# Crystals of space group P-3m1 that contain germanium compared by Young's modulus and lattice parameter a

Calculated values of Young's modulus and lattice parameter a for 14 crystals of space group P-3m1 that contain germanium are collected in the table. The calculations used PET-OMAD-S in UPET 0.3.1.

| crystal | Young's modulus (GPa) | a (Å) |
|---|---|---|
| YNbBe2SiGe | 257.6 | 3.7489 |
| YNbBe2Ge2 | 246.7 | 3.7660 |
| Ge6SeS5 | 93.0 | 3.8013 |
| Sc3Ge2Cl | 62.9 | 3.8581 |
| Si3Ge | 120.6 | 3.8614 |
| Si2Ge | 118.1 | 3.8889 |
| GeSn2S3 | 75.2 | 3.9407 |
| Ge3SnSb4 | 58.3 | 4.0072 |
| ZnPtGe2 | 36.8 | 4.0159 |
| Ge3Te2S | 76.9 | 4.0448 |
| GeSn3Sb4 | 62.3 | 4.1372 |
| GePb2Se3 | 65.3 | 4.1612 |
| GeSn2Te2Se | 62.3 | 4.2647 |
| Ge2Pb | 52.8 | 4.3234 |

Of the crystals in the table, YNbBe2SiGe has the highest Young's modulus, 257.6 GPa, and ZnPtGe2 the lowest Young's modulus, 36.8 GPa. A tendency is clear: where the Young's modulus is higher, the lattice parameter a is mostly smaller. Compare GePb2Se3 with Ge3SnSb4: GePb2Se3 has the higher Young's modulus, 65.3 GPa against 58.3 GPa, and still its lattice parameter a (4.1612 Å) is larger than that of Ge3SnSb4 (4.0072 Å).